Using GPAW at the LDA level, I obtained the lattice parameter a, band gap and lattice parameter b for 6 crystals of space group P2/c that contain oxygen, as tabulated below.

| crystal | a (Å) | band gap (eV) | b (Å) |
|---|---|---|---|
| NiWO4 | 4.45 | 0.0 | 5.55 |
| NbAlO4 | 4.50 | 3.4 | 5.39 |
| NbGaO4 | 4.58 | 3.2 | 5.53 |
| ScNbO4 | 4.76 | 3.7 | 5.58 |
| NbInO4 | 4.80 | 3.4 | 5.72 |
| YTaO4 | 5.05 | 4.0 | 5.33 |

Crystals with a larger lattice parameter a tend to have a larger band gap as well. An exception: NbGaO4 has a larger lattice parameter a than NbAlO4 (4.58 Å against 4.50 Å), yet its band gap of 3.2 eV is smaller than the 3.4 eV of NbAlO4. Of all entries, YTaO4 has the largest lattice parameter a (5.05 Å) and NiWO4 the smallest (4.45 Å).